Using the unnamed code at the r2SCAN level, we calculated the density and mean nearest-neighbour distance of 10 crystals of space group Pm that contain germanium. The table summarizes the results. The mean atomic mass is not a calculated result but follows from the chemical formula.

| crystal | density (g/cm³) | mean atomic mass (u) | mean nearest-neighbour distance (Å) |
|---|---|---|---|
| Pt7IrSi6Ge2 | 12.720 | 117 | 2.419 |
| CoPt3SiGe3 | 12.220 | 111 | 2.406 |
| CoPt5Si5Ge | 12.204 | 104 | 2.404 |
| Ni3PdIr4Si5Ge3 | 10.393 | 88 | 2.378 |
| HfTiSiGe | 8.243 | 82 | 2.556 |
| Pd7IrSi6Ge2 | 8.640 | 78 | 2.436 |
| Si4Ge3SnPb3C5 | 6.514 | 71 | 2.086 |
| Co3Ni5Si3Ge5 | 7.563 | 57 | 2.293 |
| Ni7IrSi6Ge2 | 7.565 | 57 | 2.296 |
| SiGe5N8 | 4.980 | 36 | 1.803 |

In most cases, the density is higher where the mean nearest-neighbour distance is larger. Compared with CoPt3SiGe3, HfTiSiGe has a larger mean nearest-neighbour distance, 2.556 Å against 2.406 Å, and nevertheless a lower density, 8.243 g/cm³ against 12.220 g/cm³. Going down the group for the varied element, the mean nearest-neighbour distance changes direction along the way (Ni7IrSi6Ge2 2.296 Å, Pd7IrSi6Ge2 2.436 Å, Pt7IrSi6Ge2 2.419 Å).